Calculated formation energy and mean nearest-neighbour distance of crystals of three elements

For 10 crystals of three elements, I calculated the formation energy and mean nearest-neighbour distance with BLYP in Quantum ESPRESSO. The results are in the table below.

```
crystal,formation energy (eV/atom),mean nearest-neighbour distance (Å)
Ca3PbF8 (Pm-3m),-3.64,2.44
Mg3PbF8 (Pm-3m),-3.13,2.28
YSc2N3 (I4/mmm),-1.83,2.24
Li2TiAl (Heusler),0.00,2.71
InAlN2 (R3m),-0.57,1.98
ZrHf4N5 (R-3m),-1.66,2.29
CaOsS3 (cubic perovskite),-0.39,2.60
HfTiO4 (P-4m2),-3.26,1.99
Ta3AlC4 (Cmmm),-0.46,2.23
TiMoN2 (Pmm2),-0.99,2.18
```

The mean nearest-neighbour distance is largest for Li2TiAl and smallest for InAlN2, at 2.71 Å and 1.98 Å. Across these crystals, the formation energy and the mean nearest-neighbour distance vary without any clear relation to each other.